**Crystals that contain scandium: Fermi velocity and degree of spin polarisation near the Fermi level**

For 12 crystals that contain scandium the table gives Fermi velocity and degree of spin polarisation near the Fermi level. The numbers were calculated with PBEsol, run in FLEUR. The mean atomic mass is not a calculated result. It follows directly from the formula.

```
crystal             mean Fermi velocity (×10⁵ m/s)  degree of spin polarisation (%)  mean atomic mass (u)
Sc2CoSn (P4/mmm)                             4.046                                8                  66.9
ScTiCu2 (Pmm2)                               2.032                               25                  55.0
ScNi3 (Cu3Au type)                           1.954                               17                  55.3
ScVZn2 (P4/mmm)                              2.023                               15                  56.7
Sc2AlCo (P4/mmm)                             3.749                               16                  44.0
Sc2InCo (P4/mmm)                             4.254                                5                  65.9
ScCrGa2 (P4/mmm)                             3.196                               18                  59.1
ScMnC2 (R-3m)                                3.650                               32                  31.0
Sc2GaCo (P4/mmm)                             3.958                               12                  54.6
ErSc (WC type)                               0.504                               80                 106.1
ScTiCu2 (P4/mmm)                             2.394                               23                  55.0
Sc2CoPb (P4/mmm)                             4.245                                1                  89.0
```

Looking at degree of spin polarisation near the Fermi level, the range runs from 1 % for Sc2CoPb up to 80 % for ErSc. Fermi velocity and degree of spin polarisation near the Fermi level roughly move against each other: where the Fermi velocity is higher, the degree of spin polarisation near the Fermi level is mostly lower. Take ScMnC2 and ScNi3: the Fermi velocity is higher for ScMnC2 (3.650 ×10⁵ m/s against 1.954 ×10⁵ m/s), but the degree of spin polarisation near the Fermi level is higher (32 % against 17 %). Down one group, Sc2AlCo 16 %, Sc2GaCo 12 %, Sc2InCo 5 %, the degree of spin polarisation near the Fermi level decreases each time.